Mean nearest-neighbour distance, Young's modulus, elastic constant C44 and maximum zone-centre phonon frequency without LO shift for a set of crystals that contain zirconium

The table lists the mean nearest-neighbour distance, Young's modulus, elastic constant C44 and maximum zone-centre phonon frequency without LO shift of 10 crystals that contain zirconium. All values were calculated with PBEsol in GPAW 26.7.0.

| crystal | structure | mean nearest-neighbour distance (Å) | Young's modulus (GPa) | C44 (GPa) | max. phonon at Γ, no LO shift (cm⁻¹) |
|---|---|---|---|---|---|
| ZrGeO4 | I-4m2 | 1.93 | 153 | 40.03 | 714.8 |
| ZrVN2 | R-3m | 2.14 | 421 | 211.41 | 578.3 |
| Zr2VN3 | I4/mmm | 2.15 | 363 | 104.83 | 656.2 |
| ZrNbC2 | P4/mmm | 2.26 | 486 | 174.91 | 630.2 |
| ZrHfS4 | I-4m2 | 2.51 | 71 | 10.41 | 329.7 |
| ZrNiGe | half-Heusler | 2.52 | 219 | 86.16 | 255.3 |
| ZrSiS | P4/nmm | 2.58 | 238 | 90.21 | 367.5 |
| ZrP | rock salt | 2.62 | 214 | 50.94 | 334.0 |
| ZrPtGe | half-Heusler | 2.65 | 172 | 79.23 | 213.0 |
| ZrCd2 | cubic Laves | 2.94 | 129 | 50.74 | 252.2 |

As a rule here, the Young's modulus is higher in crystals whose elastic constant C44 is higher. Compare ZrVN2 with ZrNbC2. With 211.41 GPa against 174.91 GPa, ZrVN2 has the higher elastic constant C44. Its Young's modulus, however, is lower, at 421 GPa against 486 GPa. The elastic constant C44 ranges from 10.41 GPa for ZrHfS4 to 211.41 GPa for ZrVN2.